Calculations with PBEsol, run in VASP, provide the work function, surface energy and mean nearest-neighbour distance of the 17 films that contain palladium listed below.

<table>
<tr><th>crystal</th><th>crystal structure</th><th>film</th><th>work function (eV)</th><th>surface energy (J/m²)</th><th>mean nearest-neighbour distance (Å)</th></tr>
<tr><td>Y2Pd2Pb(100)</td><td>P4/mbm</td><td>7.7 Å</td><td>3.28</td><td>1.32</td><td>2.8333</td></tr>
<tr><td>In2Pd(010)</td><td>I4/mmm</td><td>9.1 Å</td><td>4.37</td><td>0.83</td><td>2.8057</td></tr>
<tr><td>GdPd3(111)</td><td>Cu3Au type</td><td>4.7 Å</td><td>3.93</td><td>1.46</td><td>2.7734</td></tr>
<tr><td>InPd(110)</td><td>CsCl type</td><td>6.9 Å</td><td>4.51</td><td>0.95</td><td>2.7604</td></tr>
<tr><td>Ag2PdSn(11-20)</td><td>P3m1</td><td>7.7 Å</td><td>4.23</td><td>0.80</td><td>2.6758</td></tr>
<tr><td>PdIr5(10-10)</td><td>P-3m1</td><td>4.7 Å</td><td>5.39</td><td>3.03</td><td>2.5744</td></tr>
<tr><td>NiPdSn2(100)</td><td>Pmn2_1</td><td>7.7 Å</td><td>4.44</td><td>1.29</td><td>2.5551</td></tr>
<tr><td>Pd2TeSe3(100)</td><td>P2_1</td><td>19.0 Å</td><td>4.73</td><td>0.37</td><td>2.5362</td></tr>
<tr><td>Ni5Pd2(100)</td><td>C2/m</td><td>12.0 Å</td><td>4.77</td><td>2.49</td><td>2.4692</td></tr>
<tr><td>Ni5Pd(001)</td><td>P2/m</td><td>18.3 Å</td><td>5.19</td><td>2.39</td><td>2.4569</td></tr>
<tr><td>PdPtSe4(010)</td><td>P2_1/c</td><td>8.7 Å</td><td>4.88</td><td>0.40</td><td>2.4211</td></tr>
<tr><td>CoPd(11-20)</td><td>WC type</td><td>6.6 Å</td><td>4.66</td><td>2.12</td><td>2.4198</td></tr>
<tr><td>PdPtSi2(100)</td><td>Pmn2_1</td><td>10.6 Å</td><td>4.91</td><td>1.66</td><td>2.3883</td></tr>
<tr><td>NiPdSi4(11-20)</td><td>R-3m</td><td>7.9 Å</td><td>4.71</td><td>1.08</td><td>2.3593</td></tr>
<tr><td>PdIrSi2(100)</td><td>Pmn2_1</td><td>5.3 Å</td><td>4.88</td><td>2.02</td><td>2.3534</td></tr>
<tr><td>NiPd2IrSi2(11-20)</td><td>P3m1</td><td>5.9 Å</td><td>4.89</td><td>1.96</td><td>2.3468</td></tr>
<tr><td>PdSeS(001)</td><td>P2_1/c</td><td>8.5 Å</td><td>4.90</td><td>0.61</td><td>2.2671</td></tr>
</table>

The mean nearest-neighbour distance is largest for Y2Pd2Pb(100), with 2.8333 Å, and smallest for PdSeS(001), with 2.2671 Å. A larger work function is usually accompanied by a smaller mean nearest-neighbour distance in this table. Not every pair follows the trend. PdIr5(10-10), whose work function is larger than that of NiPdSi4(11-20) (5.39 eV versus 4.71 eV), has a mean nearest-neighbour distance of 2.5744 Å, which is larger than the 2.3593 Å found for NiPdSi4(11-20).